The table lists the maximum atomic spin moment and density of states near the Fermi level of 7 crystals of two elements, calculated with PBE in FLEUR. Before these calculations, the structures were relaxed with PBEsol. The mean atomic masses were derived from the formulas alone.

```
crystal             max. spin moment of an atom (μB)  mean atomic mass (u)  DOS within 0.2 eV of the Fermi level (states/eV per atom)
NiPt (Imm2)                                    0.807                   127                                                      1.520
FeAs (NiAs type)                               0.944                    65                                                      0.853
CoCu (CsCl type)                               1.449                    61                                                      0.829
CoAg (CsCl type)                               1.703                    83                                                      1.099
Fe2B (I4/mcm)                                  1.827                    41                                                      0.783
CrSb2 (Pnnm)                                   1.994                    99                                                      0.538
MnAs (zinc blende)                             3.213                    65                                                      0.791
```

The maximum atomic spin moment was largest for MnAs, with 3.213 μB, and smallest for NiPt, with 0.807 μB. Where the density of states near the Fermi level was higher, the maximum atomic spin moment was usually smaller. An exception appeared between CoAg and FeAs. The density of states near the Fermi level was 1.099 states/eV per atom for CoAg and 0.853 states/eV per atom for FeAs, but the maximum atomic spin moment was 1.703 μB and 0.944 μB, so the maximum atomic spin moment of CoAg was larger. With an almost equal density of states near the Fermi level, at 0.783 states/eV per atom and 0.791 states/eV per atom, Fe2B and MnAs still differed in the maximum atomic spin moment, at 1.827 μB and 3.213 μB.